Below are r2SCAN results for 8 crystals that contain copper. The calculations were run in the unnamed plane-wave code and give the mean nearest-neighbour distance, degree of spin polarisation near the Fermi level and formation energy of each crystal.

| crystal | structure | mean nearest-neighbour distance (Å) | degree of spin polarisation (%) | formation energy (eV/atom) |
|---|---|---|---|---|
| Nd2CuO4 | I4/mmm | 2.1647 | 94 | -2.761 |
| SrEuCuO4 | I4mm | 2.0692 | 76 | -2.229 |
| VCuS2 | P-3m1 | 2.4675 | 99 | -0.795 |
| TiCu | CsCl type | 2.6527 | 16 | -0.096 |
| TiCuAgW | P4mm | 2.7006 | 4 | 0.142 |
| CoCu | Amm2 | 2.4710 | 53 | 0.146 |
| Fe3Cu3Sb2 | P-4m2 | 2.6871 | 32 | 0.200 |
| Co3Cu5 | P-6m2 | 2.3442 | 50 | 0.391 |

The degree of spin polarisation near the Fermi level of VCuS2 is the highest in this set, at 99 %. At the other end, TiCuAgW has a degree of spin polarisation near the Fermi level of 4 %. There is an inverse tendency between degree of spin polarisation near the Fermi level and mean nearest-neighbour distance. Crystals with a higher degree of spin polarisation near the Fermi level mostly show a smaller mean nearest-neighbour distance. The trend does not hold for VCuS2 and SrEuCuO4. VCuS2 has a higher degree of spin polarisation near the Fermi level than SrEuCuO4 (99 % and 76 %). Its mean nearest-neighbour distance of 2.4675 Å is still larger than the 2.0692 Å of SrEuCuO4.